Distance to the site's neighbours, change in volume per atom and substitution energy for bismuth-doped crystals that contain silicon

Calculations with PBEsol in GPAW 26.7.0 supplied the distance to the site's neighbours, change in volume per atom and substitution energy shown here for 13 bismuth-doped crystals that contain silicon.

| crystal | crystal structure | defect | mean distance to neighbours (Å) | change in volume (%) | substitution energy (eV) |
|---|---|---|---|---|---|
| Ge2SiN4 | Imma | Bi-doped, cell of 28 atoms | 2.204 | 5.3 | 5.621 |
| TiSiC2 | P3m1 | Bi-doped, cell of 36 atoms | 2.220 | 2.2 | 3.953 |
| CdCu2SiSe4 | I-4 | Bi-doped, cell of 32 atoms | 2.818 | 2.5 | 2.234 |
| SiSnC2 | R3m | Bi-doped, cell of 28 atoms | 2.216 | 0.9 | 1.917 |
| Si2Ge3C | P3m1 | Bi-doped, cell of 24 atoms | 2.621 | 3.2 | 1.689 |
| Si | diamond | Bi-doped, cell of 54 atoms | 2.617 | 1.2 | 1.506 |
| Si5Ge3 | Pmm2 | Bi-doped, +1.5% biaxial strain in the (001) plane, cell of 32 atoms | 2.657 | 0.8 | 1.390 |
| Si9Ge | I-4 | Bi-doped, cell of 40 atoms | 2.652 | 1.3 | 1.368 |
| Si5Ge | C2/m | Bi-doped, cell of 36 atoms | 2.654 | 1.6 | 1.330 |
| SiGe2 | I-4m2 | Bi-doped, cell of 30 atoms | 2.704 | 2.3 | 1.286 |
| Si2Ge9Sn | P3m1 | Bi-doped, cell of 48 atoms | 2.702 | 0.7 | 0.793 |
| SrAlSi | P-6m2 | Bi-doped, cell of 24 atoms | 2.694 | 2.5 | 0.579 |
| Ca4SiGe | P4/mmm | Bi-doped, cell of 24 atoms | 3.249 | 1.6 | -0.584 |

Bi-doped Ca4SiGe has the largest distance to the site's neighbours in the table, at 3.249 Å, and Bi-doped Ge2SiN4 the smallest, at 2.204 Å. Across the table, distance to the site's neighbours mostly falls as substitution energy increases, so a higher substitution energy tends to mean a smaller distance to the site's neighbours.

Bi-doped CdCu2SiSe4 and Bi-doped Si9Ge run against this tendency: Bi-doped CdCu2SiSe4 has the higher substitution energy of the two (2.234 eV against 1.368 eV), yet its distance to the site's neighbours is larger (2.818 Å against 2.652 Å). Crystals that contain carbon, 3 in all, reach a mean distance to the site's neighbours of 2.352 Å. The remaining ones come to 2.695 Å.